The table below lists 16 point defects in crystals that contain platinum with their change in volume per atom and distance to the site's neighbours, all calculated with MACE-MPA-0 in MACE 0.3.16.

| crystal | crystal structure | defect | change in volume (%) | mean distance to neighbours (Å) |
|---|---|---|---|---|
| PtSnSe | P2_13 | As-doped, cell of 24 atoms | -1.539 | 2.5450 |
| PtRu11 | Pmm2 | 9.09% Fe | -0.982 | 2.6775 |
| Ti2Pt2SiGe | R3m | V-doped, −0.8% biaxial strain in the (0001) plane, cell of 24 atoms | -0.426 | 2.7848 |
| Al3CuPt | P3m1 | Ni-doped, cell of 30 atoms | -0.414 | 2.6273 |
| PtS | P4_2/mmc | 6.25% P | -0.278 | 2.3186 |
| FeNiPt2 | P4/mmm | Cu-doped, cell of 32 atoms | -0.213 | 2.7044 |
| AlPt3 | Cu3Au type | Zn-doped, cell of 32 atoms | 0.065 | 2.7902 |
| Pt2WMo | Pmm2 | 6.25% Au | 0.353 | 2.8105 |
| CoNiPt2 | Pmmm | 12.5% Al | 0.458 | 2.6908 |
| FePt | P4/mmm | 6.25% Au, +1.6% biaxial strain in the (001) plane | 0.695 | 2.7494 |
| NiPt3Si4 | Pm | 16.7% Ga | 0.969 | 2.6425 |
| FeCo3Ni3Pt | Pmm2 | 8.33% Ir | 1.161 | 2.5927 |
| Ni2PtIrSi4 | Pm | Al-doped, cell of 32 atoms | 1.384 | 2.6679 |
| Fe6Co6NiPt | P4mm | 16.7% Ru | 1.539 | 2.7474 |
| Mg2Pt3O8 | R-3m | In-doped, cell of 26 atoms | 1.983 | 2.2458 |
| Pd3PtSi2Ge2 | Pm | 12.5% Pb | 2.313 | 2.7978 |

The distance to the site's neighbours and the change in volume per atom appear unrelated in this table, at least in any clear way. The distance to the site's neighbours barely differs between Zn-doped AlPt3 (2.7902 Å) and Pd3PtSi2Ge2 with 12.5% Pb (2.7978 Å), yet the change in volume per atom is 0.065 % for the first and 2.313 % for the second.